The table lists the density of states near the Fermi level, degree of spin polarisation near the Fermi level and maximum atomic spin moment of 8 crystals that contain cobalt, calculated with revTPSS in VASP 6.6.1. A relaxation with PBEsol precedes these calculations and supplies the structures.

| crystal | structure | DOS within 0.2 eV of the Fermi level (states/eV per atom) | degree of spin polarisation (%) | max. spin moment of an atom (μB) |
|---|---|---|---|---|
| FeCoNiPt | Pmmm | 0.555 | 35.4 | 2.906 |
| Co5AuSn2 | Amm2 | 0.988 | 49.8 | 1.643 |
| CoNiPt | P3m1 | 1.092 | 68.7 | 1.851 |
| Co2RhRu | P3m1 | 1.028 | 10.3 | 1.726 |
| Al5CoCuPt2Ir | Pm | 0.306 | 2.1 | 0.628 |
| Fe2CoPd | P4/mmm | 0.621 | 56.8 | 2.850 |
| FeCoNi | I4mm | 1.036 | 72.3 | 2.714 |
| CoAg | Cmmm | 0.752 | 63.0 | 1.825 |

Of all entries, CoNiPt has the highest density of states near the Fermi level, at 1.092 states/eV per atom, and Al5CoCuPt2Ir the lowest density of states near the Fermi level, at 0.306 states/eV per atom. When we move to crystals whose density of states near the Fermi level is higher, the degree of spin polarisation near the Fermi level mostly becomes higher too. Co2RhRu runs against this tendency: its density of states near the Fermi level is higher than that of Fe2CoPd (1.028 states/eV per atom against 0.621 states/eV per atom), yet its degree of spin polarisation near the Fermi level is lower (10.3 % against 56.8 %). A similar density of states near the Fermi level, 1.028 states/eV per atom for Co2RhRu and 1.036 states/eV per atom for FeCoNi, does not bring a similar degree of spin polarisation near the Fermi level. The values are 10.3 % and 72.3 %.